For 7 point defects in crystals that contain germanium, the change in volume per atom and maximum atomic spin moment were calculated with PBEsol, using VASP, and are given below.

```
crystal      crystal structure                      defect  change in volume (%)  max. spin moment of an atom (μB)
SiGeN2O                   P2_1                     8.33% S                 2.787                             0.302
La2MgGeO6                  R-3  Bi-doped, cell of 70 atoms                 2.966                             0.224
TiSiGe2N4O2                 P1                       25% C                 3.190                             0.356
SiGeO4                    Pmmm                      25% Fe                −0.898                             1.563
Si2GeSnO8                 Cmmm  Bi-doped, cell of 48 atoms                 3.813                             0.204
Mn3Ge               Cu3Au type                    12.5% Si                −0.486                             1.713
NiIrGe                  P4/nmm                      25% Co                 0.063                             0.983
```

The largest change in volume per atom in the table, 3.813 %, was found for Bi-doped Si2GeSnO8. The smallest, −0.898 %, was found for SiGeO4 with 25% Fe. Where the maximum atomic spin moment was larger, the change in volume per atom was usually smaller. TiSiGe2N4O2 with 25% C and SiGeN2O with 8.33% S went against this. With a maximum atomic spin moment of 0.356 μB, TiSiGe2N4O2 with 25% C exceeded SiGeN2O with 8.33% S, at 0.302 μB, yet the change in volume per atom of TiSiGe2N4O2 with 25% C was 3.190 % and thus larger than the 2.787 % of SiGeN2O with 8.33% S.